Below you'll find volume per atom, elastic constant C11 and elastic constant C33 for 9 crystals of space group P4/mmm. These are calculated values (PBE, run in CP2K).

| crystal | volume per atom (Å³) | C11 (GPa) | C33 (GPa) |
|---|---|---|---|
| HfNbCN | 11.422 | 544 | 556 |
| HfTiC2 | 11.336 | 491 | 522 |
| HfNbN2 | 11.251 | 467 | 598 |
| FeSi2 | 12.543 | 324 | 456 |
| NbAl | 16.808 | 302 | 210 |
| ZrPbSeO2 | 19.482 | 272 | 135 |
| ZrZn2In | 18.642 | 158 | 139 |
| Li2InPb | 21.845 | 52 | 56 |
| K2CaIN | 31.551 | 31 | 88 |

There is a general tendency for the volume per atom to be smaller where the elastic constant C33 is higher, with some exceptions. It doesn't hold for HfNbCN and HfTiC2. With 556 GPa against 522 GPa, HfNbCN has the higher elastic constant C33 of the two, yet its volume per atom (11.422 Å³) is larger than that of HfTiC2 (11.336 Å³). The 3 crystals that contain hafnium have a mean volume per atom of 11.336 Å³. The rest come to 20.145 Å³.